A table of mean nearest-neighbour distance, bulk modulus and band gap for crystals of three elements

For 18 crystals of three elements I computed the mean nearest-neighbour distance, bulk modulus and band gap with PBEsol in Quantum ESPRESSO. The table gives the results.

| crystal | mean nearest-neighbour distance (Å) | bulk modulus (GPa) | band gap (eV) |
|---|---|---|---|
| Cs2HgSe (Heusler) | 3.652 | 16 | 1.668 |
| Ba3PbSe4 (Pm-3m) | 3.228 | 43 | 1.553 |
| RbMnSb (P4/nmm) | 2.999 | 21 | 0.667 |
| Sc3Al4Ni (Im-3m) | 2.817 | 91 | 0.000 |
| TaNbW2 (P4/mmm) | 2.775 | 260 | 0.000 |
| ScTiRu2 (P4/mmm) | 2.685 | 195 | 0.000 |
| Mg6SbAs3 (Cm) | 2.677 | 53 | 0.598 |
| ZrSiSe (P4/nmm) | 2.674 | 117 | 0.000 |
| FeNiPt2 (P4/mmm) | 2.632 | 245 | 0.000 |
| TaCo2Ir (P4/mmm) | 2.609 | 300 | 0.000 |
| Al2NiOs (P4/mmm) | 2.543 | 212 | 0.000 |
| Co4Si3Ge (R3) | 2.312 | 226 | 0.000 |
| ZrMoN2 (P-6m2) | 2.176 | 301 | 0.000 |
| KTaO3 (cubic perovskite) | 2.159 | 204 | 2.132 |
| TaMoN (P3m1) | 2.119 | 286 | 0.000 |
| Al3NiN (Pm-3m) | 2.103 | 156 | 0.000 |
| TaV2N3 (P-6m2) | 2.090 | 353 | 0.000 |
| Zn3CdO4 (P-43m) | 2.004 | 136 | 0.246 |

- The highest bulk modulus I found is that of TaV2N3 (353 GPa). The lowest bulk modulus is that of Cs2HgSe (16 GPa).
- Crystals with a larger band gap mostly have a lower bulk modulus.
- This does not hold for KTaO3 and Sc3Al4Ni. With 2.132 eV against 0.000 eV, KTaO3 has the larger band gap, yet its bulk modulus is higher: 204 GPa against 91 GPa.
- Averaged over the 3 crystals that contain selenium, the bulk modulus is 59 GPa, against 203 GPa for the rest.